The table below lists the calculated maximum gap near the Fermi level, outward shift of the neighbours and defect formation energy of 13 point defects in crystals that contain zinc, obtained with r2SCAN in the unnamed plane-wave code.

| crystal | crystal structure | defect | max. gap near the Fermi level (eV) | mean outward shift of neighbours (Å) | defect formation energy (eV) |
|---|---|---|---|---|---|
| ZnGa2O4 | spinel | Ga vacancy, cell of 27 atoms | 2.32 | 0.18 | 9.670 |
| KLaZnH6 | P3m1 | H vacancy (site 2 of 2), cell of 53 atoms | 1.56 | 0.09 | 1.177 |
| Zn2BiSbO6 | R-3 | Zn-on-Sb antisite, cell of 40 atoms | 2.04 | 0.08 | 4.024 |
| Zn3Hg2Se5 | Imm2 | Hg-on-Se antisite (site 2 of 3), cell of 30 atoms | 0.76 | 0.04 | 2.352 |
| Zn3AlInO6 | R3m | O vacancy (site 4 of 6), cell of 32 atoms | 0.59 | 0.00 | 6.606 |
| Zn2CdTe2S | Cm | S vacancy, cell of 35 atoms | 1.51 | 0.00 | 3.239 |
| Zn2InCuSe4 | I-42m | Cu-on-Se antisite, cell of 32 atoms | 0.58 | -0.02 | 3.906 |
| Zn7Te4S3 | Imm2 | S vacancy (site 2 of 2), cell of 27 atoms | 1.19 | -0.02 | 3.636 |
| MgZnO2 | R-3m | O vacancy, cell of 63 atoms | 2.40 | -0.05 | 5.648 |
| InGaZnO4 | Imma | Zn-on-In antisite, cell of 28 atoms | 1.93 | -0.07 | 2.121 |
| ScZn3GaO6 | R3m | O vacancy (site 3 of 6), cell of 32 atoms | 1.21 | -0.13 | 4.603 |
| Zn4SeS3 | P3m1 | S vacancy (site 1 of 3), cell of 31 atoms | 1.55 | -0.22 | 4.307 |
| Zn3Cd2Te2S3 | R3m | S vacancy (site 2 of 3), cell of 29 atoms | 0.85 | -0.33 | 3.409 |

Among these crystals, the O vacancy in MgZnO2 has the largest maximum gap near the Fermi level at 2.40 eV, while the Cu-on-Se antisite in Zn2InCuSe4 has the smallest at 0.58 eV. The outward shift of the neighbours does not follow the maximum gap near the Fermi level in any clear way across this set. All defects considered here are neutral. Their energies are for atoms exchanged with the pure elements.